For 10 crystals that contain nitrogen, the table gives the maximum zone-centre phonon frequency without LO shift, minimum optical phonon frequency, formation energy and density as calculated in SevenNet at the SevenNet-0 level.

```
crystal     structure  max. phonon at Γ, no LO shift (cm⁻¹)  min. optical phonon at Γ (cm⁻¹)  formation energy (eV/atom)  density (g/cm³)
AlC2N          P222_1                                 911.4                              224                      0.3305              3.3
WMo2N3           C2/m                                 705.2                               62                     -0.4056             11.3
HfTi2N2O         I4mm                                 571.8                               58                     -1.9891              8.5
La3Ge2N3O4      I-4m2                                 777.9                             -102                     -1.8397              7.1
GaN          wurtzite                                 633.0                              135                     -0.5118              5.9
GaAlN2            R3m                                 670.1                              178                     -0.9819              4.6
YGa6InN8         C2/m                                 634.4                             -230                     -0.2002              6.9
NaN3             R-3m                                2154.2                              143                     -0.1758              1.8
Mg2SiSnN4         I-4                                 771.1                              218                     -0.7724              4.2
VMo7N8           P3m1                                 654.3                               64                     -0.5581              8.6
```

The density ranges from 1.8 g/cm³ for NaN3 to 11.3 g/cm³ for WMo2N3. Crystals with a higher density mostly have a lower minimum optical phonon frequency. The tendency does not hold for WMo2N3 and YGa6InN8. Although WMo2N3 has a higher density (11.3 g/cm³ against 6.9 g/cm³), its minimum optical phonon frequency of 62 cm⁻¹ is higher than the -230 cm⁻¹ of YGa6InN8.

The table lists imaginary phonon frequencies as negative numbers. Where one appears, the structure is not stable in this form.